For 7 crystals of space group P-42m, the density, mean nearest-neighbour distance and band gap were calculated with PBE, using VASP, and are summarised in the table. It should be kept in mind that some of these crystals are known only from calculations. Whether all of them can be made is not shown here.

\begin{tabular}{lrrr}
\hline
crystal & density (g/cm³) & mean nearest-neighbour distance (Å) & band gap (eV) \\
\hline
MgCd5As4 & 5.6 & 2.7590 & 0.0 \\
MgZn2SnO4 & 5.0 & 2.0576 & 0.8 \\
Ga4SbAs2P & 4.9 & 2.4777 & 0.0 \\
KNaCu2Mo2N4 & 4.5 & 2.1865 & 0.0 \\
ScAl2InN4 & 4.4 & 1.9831 & 2.2 \\
MgZn5P4 & 4.1 & 2.4745 & 0.0 \\
AlGa2InP4 & 3.8 & 2.4140 & 1.3 \\
\hline
\end{tabular}

On the whole, the mean nearest-neighbour distance is smaller where the band gap is larger, although the tendency is not strict. An exception is seen for AlGa2InP4 and MgZn2SnO4: AlGa2InP4 has the larger band gap of the two (1.3 eV against 0.8 eV), yet its mean nearest-neighbour distance is larger (2.4140 Å against 2.0576 Å).